Below are the ionisation energy, mean nearest-neighbour distance and minimum direct gap of 15 films with (110) faces. These were computed, not measured. We used r2SCAN as run in the unnamed plane-wave code.

| crystal | crystal structure | film | ionisation energy (eV) | mean nearest-neighbour distance (Å) | minimum direct gap (eV) |
|---|---|---|---|---|---|
| GaP(110) | zinc blende | 21.1 Å | 5.53 | 2.347 | 1.989 |
| Ga2GeTe(110) | I-42d | 8.4 Å | 4.85 | 2.502 | 1.268 |
| LaNbO4(110) | C2/c | 9.8 Å | 5.29 | 1.951 | 4.396 |
| YSc3InN5(110) | I4mm | 4.6 Å | 3.35 | 2.174 | 1.220 |
| ScInN2(110) | P4/mmm | 9.1 Å | 3.88 | 2.225 | 0.954 |
| In2GeTe(110) | I-42d | 9.0 Å | 4.82 | 2.690 | 1.100 |
| Cs3AlF6(110) | Fm-3m | 9.8 Å | 6.96 | 2.161 | 5.763 |
| SnPbO3(110) | Cmcm | 9.3 Å | 5.56 | 2.090 | 2.102 |
| HfO2(110) | P4_2/mnm | 6.9 Å | 7.79 | 1.987 | 4.548 |
| YTaO4(110) | C2/c | 4.7 Å | 6.52 | 1.933 | 5.020 |
| CdSe(110) | – | 8 Å, Se at the surface | 5.20 | 2.668 | 0.369 |
| La2SeNF(110) | C2/m | 11.4 Å | 4.65 | 2.461 | 2.409 |
| BeO(110) | P4_2/mnm | 11.4 Å | 7.45 | 1.583 | 6.123 |
| GaN(110) | zinc blende | 4.9 Å | 5.72 | 1.871 | 2.047 |
| TiO2(110) | rutile | 13.0 Å | 7.71 | 1.865 | 2.484 |

A larger minimum direct gap generally went with a smaller mean nearest-neighbour distance. This was a tendency, not a strict rule. Compare Cs3AlF6(110) with GaN(110). The minimum direct gap of Cs3AlF6(110) was 5.763 eV, that of GaN(110) was 2.047 eV. The mean nearest-neighbour distance came to 2.161 Å and 1.871 Å. So the mean nearest-neighbour distance of Cs3AlF6(110) was larger, against the tendency. Of all the crystals, In2GeTe(110) reached the largest mean nearest-neighbour distance: 2.690 Å. BeO(110) had the smallest mean nearest-neighbour distance: 1.583 Å.